For 10 crystals of space group Imm2 that contain selenium, the table reports mean nearest-neighbour distance, formation energy, minimum optical phonon frequency and maximum zone-centre phonon frequency without LO shift. All entries come from PET-OMat-S calculations run in UPET 0.3.1.

```
crystal      mean nearest-neighbour distance (Å)  formation energy (eV/atom)  min. optical phonon at Γ (cm⁻¹)  max. phonon at Γ, no LO shift (cm⁻¹)
Na2Bi2SeS3                                  2.84                     −0.7035                             −113                                 217.2
Sn3TeSeS                                    2.93                     −0.3600                              −84                                 163.1
GeSb2Te2Se2                                 2.73                     −0.0877                              −77                                 196.5
BiSbTe2Se                                   3.01                     −0.0517                              −72                                 148.4
Zn3Pb2SeS4                                  2.53                     −0.5687                              −48                                 289.3
SnPb4Te4Se                                  3.17                     −0.4103                              −40                                 118.4
MgHg2Te2Se                                  2.76                     −0.4488                               19                                 249.5
MgCdHg3Se5                                  2.67                     −0.4836                               23                                 273.4
Mg5TeSe3S                                   2.59                     −1.1919                               43                                 339.6
Zn5TeSeS3                                   2.43                     −0.6952                               47                                 300.6
```

- Sorting by maximum zone-centre phonon frequency without LO shift shows a tendency: the higher the maximum zone-centre phonon frequency without LO shift, the smaller the mean nearest-neighbour distance, with some departures.
- Na2Bi2SeS3 and GeSb2Te2Se2 run against this tendency: Na2Bi2SeS3 has the higher maximum zone-centre phonon frequency without LO shift of the two (217.2 cm⁻¹ against 196.5 cm⁻¹), yet its mean nearest-neighbour distance is larger (2.84 Å against 2.73 Å).
- Among all entries, SnPb4Te4Se shows the largest mean nearest-neighbour distance (3.17 Å) and Zn5TeSeS3 the smallest (2.43 Å).

Sign convention: a negative value in the phonon frequency column marks an imaginary mode, and such a mode means the structure is unstable in this form.